### Results for crystals that contain aluminium: minimum direct gaps

For this part of the work we calculated the minimum direct gaps of 11 crystals that contain aluminium, using HSE06 as implemented in VASP 6.6.1, and the results are collected in the table below. Structural relaxation had already been carried out with r2SCAN before these values were calculated. The mean atomic mass depends only on the formula, so it is not an outcome of the calculations.

| crystal | minimum direct gap (eV) | mean atomic mass (u) |
|---|---|---|
| Al7As3P4 (R3m) | 2.940 | 38.40 |
| Al5InSb4As2 (P3m1) | 1.026 | 73.88 |
| AlGa6As5P2 (R3m) | 1.707 | 62.99 |
| Al6Sb2AsP3 (P3m1) | 1.305 | 47.77 |
| KAlO2 (P4_12_12) | 5.572 | 24.52 |
| GaAlN2 (Pmn2_1) | 4.278 | 31.18 |
| AlIn3Sb4 (Cm) | 0.745 | 107.31 |
| AlAg2BS4 (I-4) | 3.424 | 47.72 |
| AlInAs2 (R3m) | 1.371 | 72.91 |
| AlGaIn2N4 (I-4) | 2.079 | 47.80 |
| Al7InN8 (P-3m1) | 5.306 | 25.98 |

As the minimum direct gap becomes larger, the mean atomic mass generally becomes lower, though a few crystals may depart from this pattern. Against this trend, AlGa6As5P2 combines a larger minimum direct gap than Al6Sb2AsP3 (1.707 eV versus 1.305 eV) with a mean atomic mass that is higher (62.99 u versus 47.77 u). On average, the minimum direct gap is 1.025 eV among the 3 crystals that contain antimony, compared with 3.335 eV among the rest of the table.